**Table of maximum gap near the Fermi level, defect formation energy and maximum atomic spin moment: point defects in crystals that contain nitrogen**

This table holds calculated maximum gap near the Fermi level, defect formation energy and maximum atomic spin moment for 6 point defects in crystals that contain nitrogen. The method is r2SCAN, and the program is the unnamed code.

```
crystal	crystal structure	defect	max. gap near the Fermi level (eV)	defect formation energy (eV)	max. spin moment of an atom (μB)
AlGaIn2N4	Pm	Al vacancy, cell of 31 atoms	0.38	9.419	0.55
Al4GaInN6	Cm	Ga interstitial, cell of 25 atoms	0.94	8.535	0.15
CaCN2	R-3m	Cu interstitial, cell of 53 atoms	1.98	3.887	0.04
Al2GaInN4	P-42m	N interstitial, cell of 65 atoms	1.42	3.850	0.24
NaNO3	R-3c	N vacancy, cell of 29 atoms	1.79	2.951	0.29
ZnN6	C2	Cl interstitial, cell of 29 atoms	3.33	0.834	0.14
```

Defect formation energy ranges from 0.834 eV for the Cl interstitial in ZnN6 to 9.419 eV for the Al vacancy in AlGaIn2N4. A larger maximum gap near the Fermi level tends to go with a lower defect formation energy. Against this tendency, the maximum gap near the Fermi level of the Cu interstitial in CaCN2 exceeds that of the N interstitial in Al2GaInN4 (1.98 eV against 1.42 eV), while its defect formation energy is higher: 3.887 eV against 3.850 eV. Averaged over the 3 crystals that contain indium, the defect formation energy is 7.268 eV. Over the remaining crystals it is 2.557 eV.